# Results for tungsten-doped crystals: density of states near the Fermi level and substitution energy

The density of states near the Fermi level and substitution energy of 9 tungsten-doped crystals were computed with PBE. CP2K was used for all runs, and the table shows the results.

| crystal | crystal structure | defect | DOS within 0.4 eV of the Fermi level (states/eV per atom) | substitution energy (eV) |
|---|---|---|---|---|
| ZrHfTiN3 | P3m1 | W-doped, cell of 24 atoms | 0.35 | 3.2 |
| ScN | rock salt | W-doped, cell of 32 atoms | 0.17 | 2.7 |
| Hf5Sb4 | P6_3/mcm | W-doped, cell of 36 atoms | 0.61 | 2.5 |
| ZrMo2 | cubic Laves | W-doped, cell of 24 atoms | 0.67 | 1.8 |
| Zr3Ti2Si3 | P6_3/mcm | W-doped, cell of 32 atoms | 0.64 | 1.6 |
| Nb8N5 | Cmmm | W-doped, cell of 26 atoms | 0.54 | 1.3 |
| Ti6TaVC4 | Cm | W-doped, cell of 24 atoms | 0.71 | 0.9 |
| Ti3V2Ge3 | P6_3/mcm | W-doped, cell of 32 atoms | 0.75 | 0.9 |
| RuO2 | P4_2/mnm | W-doped, cell of 24 atoms | 0.64 | -3.4 |

The density of states near the Fermi level and the substitution energy tend to move in opposite directions. A higher density of states near the Fermi level usually comes with a lower substitution energy. W-doped ZrMo2 and W-doped Nb8N5 break the tendency. With 0.67 states/eV per atom, W-doped ZrMo2 has a higher density of states near the Fermi level than W-doped Nb8N5, which has 0.54 states/eV per atom. Yet the substitution energy of W-doped ZrMo2, 1.8 eV, is higher than that of W-doped Nb8N5, 1.3 eV. The highest density of states near the Fermi level belongs to W-doped Ti3V2Ge3, at 0.75 states/eV per atom. The lowest belongs to W-doped ScN, at 0.17 states/eV per atom. Of the crystals in the table, 3 contain nitrogen. They average 0.35 states/eV per atom in density of states near the Fermi level. The remaining crystals average 0.67 states/eV per atom. The defects are neutral. Their energies are for atoms exchanged with the pure elements.